# Crystals of three elements and their extinction coefficient at 589 nm and refractive index at 589 nm

For 7 crystals of three elements, the table gives extinction coefficient at 589 nm and refractive index at 589 nm. The values come from PBEsol calculations run in Elk. The structures used here had earlier been relaxed with r2SCAN. Unlike the other columns, the mean atomic mass needs no calculation beyond the formula.

| crystal | extinction coefficient at 589 nm | refractive index at 589 nm | mean atomic mass (u) |
|---|---|---|---|
| CdHgS2 (P4/mmm) | 0.546 | 3.9 | 94 |
| Ca3SnO (Pm-3m) | 1.907 | 3.7 | 51 |
| PbTiO3 (cubic perovskite) | 0.025 | 3.4 | 61 |
| Y3AlN (Pm-3m) | 3.574 | 3.4 | 62 |
| Ti3NbAl12 (Im-3m) | 2.752 | 2.9 | 35 |
| Ta3NbAl12 (Im-3m) | 2.741 | 1.8 | 60 |
| NbPbO3 (cubic perovskite) | 0.498 | 0.7 | 70 |

Mean atomic mass does not follow refractive index at 589 nm in any clear way here.